# Calculated densities of states near the Fermi level of crystals of space group Pmmm

Calculations with LDA in Quantum ESPRESSO gave the densities of states near the Fermi level shown here. The set covers 11 crystals of space group Pmmm. The input structures had been relaxed with PBE first. The column of mean atomic mass needs no calculation. The formula fixes it.

| crystal | mean atomic mass (u) | DOS within 0.2 eV of the Fermi level (states/eV per atom) |
|---|---|---|
| ScTaB4 | 44.86 | 0.12 |
| Cd3TeC | 95.37 | 0.24 |
| CuPbSO | 79.70 | 0.38 |
| ScTaH2 | 56.98 | 0.41 |
| Ni3Pt3Si2 | 102.19 | 0.43 |
| MnZnNi2 | 59.43 | 0.47 |
| Ti2NbVSi4 | 43.99 | 0.60 |
| Hf2NbVSi4 | 76.65 | 0.60 |
| Zr2NbVSi4 | 54.83 | 0.64 |
| ZnFeNi2 | 59.65 | 0.72 |
| Fe2CoAu | 91.90 | 0.83 |

The density of states near the Fermi level spans from 0.12 states/eV per atom for ScTaB4 to 0.83 states/eV per atom for Fe2CoAu. Plotted against the density of states near the Fermi level, the mean atomic mass shows no clear pattern. One element changes down a group: Ti2NbVSi4 0.60 states/eV per atom, Zr2NbVSi4 0.64 states/eV per atom, Hf2NbVSi4 0.60 states/eV per atom. The density of states near the Fermi level does not move in one direction throughout.